## Change in volume per atom and distance to the site's neighbours across point defects in crystals that contain antimony

Below are 8 point defects in crystals that contain antimony with their change in volume per atom and distance to the site's neighbours, all computed at the PBEsol level using the unnamed plane-wave code.

| crystal | crystal structure | defect | change in volume (%) | mean distance to neighbours (Å) |
|---|---|---|---|---|
| Al8SbAs7 | C2 | 3.57% Sn | 0.8 | 2.628 |
| ZnHgSn2Sb4 | I-4 | 12.5% Tl | 0.7 | 2.876 |
| Ga2InSbAs2 | Imm2 | Si-doped, −1% biaxial strain in the (001) plane, cell of 30 atoms | 0.1 | 2.459 |
| Cu3SbSe4 | I-42m | Sn-doped, cell of 32 atoms | −0.4 | 2.590 |
| Th2SbIO2 | P4mm | Cl-doped, cell of 24 atoms | −1.7 | 3.344 |
| Cu2Sb | P4/nmm | Ge-doped, cell of 24 atoms | −1.8 | 2.644 |
| Al3In2Sb5 | R3m | 25% Si | −1.9 | 2.631 |
| In5Sb2P3 | R3m | 16.7% Si | −2.0 | 2.540 |

The largest change in volume per atom in the table belongs to Al8SbAs7 with 3.57% Sn (0.8 %), the smallest to In5Sb2P3 with 16.7% Si (−2.0 %). Here the distance to the site's neighbours does not follow the change in volume per atom in any obvious way.